Calculations with PBEsol in the unnamed code have now been completed for 8 crystals that contain arsenic, and the table presents the resulting minimum optical phonon frequency and mean nearest-neighbour distance. The mean atomic mass listed in the table is not a result of the calculations but follows directly from the chemical formula.

```
crystal    structure  mean atomic mass (u)  min. optical phonon at Γ (cm⁻¹)  mean nearest-neighbour distance (Å)
Zn4As2S         P3m1                 63.35                            -38.1                                2.319
AlIn3As4        P3m1                 83.89                             35.4                                2.563
GaIn3As4          Cm                 89.23                             42.0                                2.543
Al4SbAs3          Cm                 56.81                             56.0                                2.482
Ba2MgAs2      Cmc2_1                 89.76                             58.5                                2.909
TaWAs2          Pmm2                128.66                             74.8                                2.565
AlBAs2           R3m                 46.91                             85.5                                2.175
Al3Ga2As5         C2                 59.50                             90.3                                2.454
```

In general, the larger the mean nearest-neighbour distance, the higher the mean atomic mass, with some exceptions. The comparison of Al4SbAs3 with Zn4As2S runs against this tendency. Although the mean nearest-neighbour distance of Al4SbAs3 is larger, at 2.482 Å compared with 2.319 Å, its mean atomic mass of 56.81 u is lower than the 63.35 u of Zn4As2S. For AlIn3As4 and TaWAs2, the mean nearest-neighbour distances agree closely, at 2.563 Å and 2.565 Å, whereas the mean atomic masses, 83.89 u and 128.66 u, are clearly distinct. Where a phonon frequency in the table is listed as negative, the frequency is in fact imaginary. This means that the crystal is not stable in the structure considered.